This table gathers gap between filled and empty levels, outward shift of the neighbours and maximum shift of a host atom for 6 point defects in crystals that contain silicon. All of them came from r2SCAN calculations run in GPAW.

```
crystal     crystal structure                                             defect  gap between filled and empty levels (eV)  mean outward shift of neighbours (Å)  max. shift of a host atom (Å)
SiGe3                    P3m1         Ge vacancy (site 6 of 6), cell of 31 atoms                                     0.000                                -0.142                           0.16
Si3Ge                    P3m1                Si-on-Ge antisite, cell of 36 atoms                                     0.607                                -0.034                           0.04
SiGe              zinc blende                Si-on-Ge antisite, cell of 54 atoms                                     0.779                                -0.033                           0.03
SiGe7                    P3m1  Si-on-Ge antisite (site 7 of 7), cell of 32 atoms                                     0.339                                -0.032                           0.04
RhSi                    P2_13                       Si vacancy, cell of 31 atoms                                     0.000                                 0.043                           0.10
Si4Ge5Sn2C                 Cm         Ge vacancy (site 2 of 5), cell of 23 atoms                                     0.000                                -0.459                           1.75
```

Broadly, the crystals with the larger gaps between filled and empty levels were those with the smaller maximum shifts of a host atom.